### Table of minimum direct gap and volume per atom for crystals of two elements

Calculated values (r2SCAN, VASP 6.6.1) of the minimum direct gap and volume per atom for 9 crystals of two elements follow.

\begin{tabular}{lrrr}
\hline
crystal & structure & minimum direct gap (eV) & volume per atom (Å³) \\
\hline
Nb2S5 & Pbam & 0.6 & 26.87 \\
CdAs2 & Pna2\_1 & 1.2 & 27.50 \\
Si7Ge9 & P3m1 & 0.7 & 21.50 \\
Ga3Fe & P4\_2/mnm & 0.9 & 15.52 \\
InI & Cmcm & 1.6 & 37.88 \\
MoN2 & P-6m2 & 1.3 & 9.48 \\
ZrC & zinc blende & 0.7 & 16.49 \\
GeO2 & Cc & 4.2 & 16.18 \\
Na3As & P6\_3/mmc & 0.7 & 24.45 \\
\hline
\end{tabular}

Knowing the minimum direct gap of a crystal in this table says little about its volume per atom. Of all entries, InI has the largest volume per atom, at 37.88 Å³, and MoN2 the smallest, at 9.48 Å³.